# Table: mean nearest-neighbour distance and work function, films that contain ruthenium

Below are 10 films that contain ruthenium with their mean nearest-neighbour distance and work function. All values were calculated in VASP at the PBEsol level.

| crystal | crystal structure | film | mean nearest-neighbour distance (Å) | work function (eV) |
|---|---|---|---|---|
| Ba2RuO4(001) | I4/mmm | 13.3 Å | 2.2010 | 2.07 |
| Al3Ru2(001) | – | 14 Å, Al at the surface | 2.5181 | 3.33 |
| Mg3Ru2(001) | P4_132 | 6.9 Å | 2.6006 | 3.91 |
| Al2Ru(110) | I4/mmm | 13.3 Å | 2.5472 | 4.50 |
| RuAs2(100) | Pnnm | 5.4 Å | 2.3566 | 4.76 |
| CoNi2RuSi8(100) | – | 8 Å, Ru at the surface | 2.3027 | 5.00 |
| Co2Ru(0001) | CdI2 type | 6.1 Å | 2.4968 | 5.03 |
| PtRu(100) | Pmn2_1 | 4.1 Å | 2.4975 | 5.07 |
| PtRu5(010) | Pmmn | 6.4 Å | 2.5889 | 5.36 |
| RuO2(100) | rutile | 6.7 Å | 1.9070 | 5.66 |

Of all entries, Mg3Ru2(001) shows the largest mean nearest-neighbour distance (2.6006 Å) and RuO2(100) the smallest (1.9070 Å). In this table the mean nearest-neighbour distance and the work function show no clear relation.